Distance to the site's neighbours and maximum gap near the Fermi level for a set of point defects in crystals that contain carbon

Below are distance to the site's neighbours and maximum gap near the Fermi level for 10 point defects in crystals that contain carbon, as obtained from calculations with PBEsol in Quantum ESPRESSO 7.5.

```
crystal    crystal structure                                                               defect  mean distance to neighbours (Å)  max. gap near the Fermi level (eV)
CaCd2C3N6               C2/m                                                              5.56% O                            1.216                                2.36
LiCSN                 P6_3mc                                                                25% O                            1.217                                1.47
MgCO3                   R-3c                                            N-doped, cell of 30 atoms                            1.314                                3.26
CO2                 P4_12_12                                                                25% B                            1.462                                6.56
LiHC2O2                  P-1                                           Ge-doped, cell of 36 atoms                            1.526                                1.73
C                    diamond  Sb-doped, +0.5% biaxial strain in the (111) plane, cell of 32 atoms                            1.911                                3.07
SiC                      R3m                                            N-doped, cell of 40 atoms                            1.917                                1.54
Mg2C3                   Pnnm                                                              16.7% O                            1.995                                0.79
TiSiC2                P6_3mc                                           Hf-doped, cell of 32 atoms                            2.112                                1.05
SnC              zinc blende                                            N-doped, cell of 32 atoms                            2.202                                0.49
```

Crystals with a larger maximum gap near the Fermi level tend to have a smaller distance to the site's neighbours. The tendency does not hold for Sb-doped C compared with LiCSN with 25% O. With maximum gap near the Fermi level values of 3.07 eV and 1.47 eV, their distances to the site's neighbours are 1.911 Å and 1.217 Å, so the distance to the site's neighbours of Sb-doped C is larger. Of the crystals listed, 3 contain oxygen. Their mean maximum gap near the Fermi level is 3.85 eV, against 1.54 eV for the others.